Hydrogen interstitials: maximum shift of a host atom and defect formation energy

The table below lists the maximum shift of a host atom and defect formation energy of 7 hydrogen interstitials, calculated with PBE in VASP 6.6.1.

| crystal | crystal structure | defect | max. shift of a host atom (Å) | defect formation energy (eV) |
|---|---|---|---|---|
| Nb5Sb4 | I4/m | H interstitial, cell of 28 atoms | 0.072 | −0.369 |
| Si11C | Pm | H interstitial, cell of 25 atoms | 0.967 | −0.215 |
| HfSnS4 | Imma | H interstitial, cell of 25 atoms | 0.222 | 0.002 |
| K2TaNbO6 | P4/mmm | H interstitial, cell of 31 atoms | 0.144 | 0.663 |
| Ru2B3 | P6_3/mmc | H interstitial, cell of 41 atoms | 0.044 | 1.294 |
| Si | P6_3/mmc | H interstitial, cell of 37 atoms | 0.431 | 1.524 |
| Si3N4 | P6_3/m | H interstitial, cell of 43 atoms | 0.217 | 3.884 |

Comparing the maximum shift of a host atom with the defect formation energy, we find no clear pattern connecting the two for these crystals. For the 3 crystals that contain silicon, the mean defect formation energy is 1.731 eV, and for all the others it is 0.398 eV.

We treat the defects as neutral, with energies that refer to exchanging atoms with the pure elements.